### Calculated mean nearest-neighbour distance, band gap and surface energy for films that contain aluminium

These 10 films that contain aluminium are listed with their mean nearest-neighbour distance, band gap and surface energy, which we calculated with r2SCAN+D4 in the unnamed plane-wave code.

| crystal | crystal structure | film | mean nearest-neighbour distance (Å) | band gap (eV) | surface energy (J/m²) |
|---|---|---|---|---|---|
| LaAlO3(11-20) | R-3c | 10.7 Å | 1.968 | 4.3 | 1.70 |
| GaAlAs2(11-20) | P3m1 | 12.0 Å | 2.424 | 1.5 | 0.83 |
| AlN(11-20) | wurtzite | 9.4 Å | 1.836 | 3.6 | 2.72 |
| AlP(10-10) | wurtzite | 6.7 Å | 2.294 | 2.2 | 1.00 |
| InAlN2(11-20) | R-3m | 4.6 Å | 2.071 | 0.0 | 2.54 |
| Sr3Al2O6(101) | I4/mmm | 7.4 Å | 2.012 | 3.0 | 1.15 |
| Li3Al2GaO6(010) | C2/m | 12.8 Å | 1.904 | 4.2 | 2.39 |
| Al3Cu2(11-20) | P-3m1 | 4.1 Å | 2.476 | 0.0 | 1.30 |
| Ga3AlN4(010) | C2/m | 4.5 Å | 2.020 | 0.0 | 2.98 |
| Al2Ga2SiO8(001) | C2/m | 14.9 Å | 1.773 | 2.4 | 1.93 |

Crystals with a larger band gap tend to have a smaller mean nearest-neighbour distance, though not in every case. LaAlO3(11-20) breaks this: its band gap is larger than that of Al2Ga2SiO8(001), 4.3 eV against 2.4 eV, yet its mean nearest-neighbour distance is larger, 1.968 Å against 1.773 Å. The 4 crystals that contain oxygen have a mean band gap of 3.5 eV. For the others it is 1.2 eV.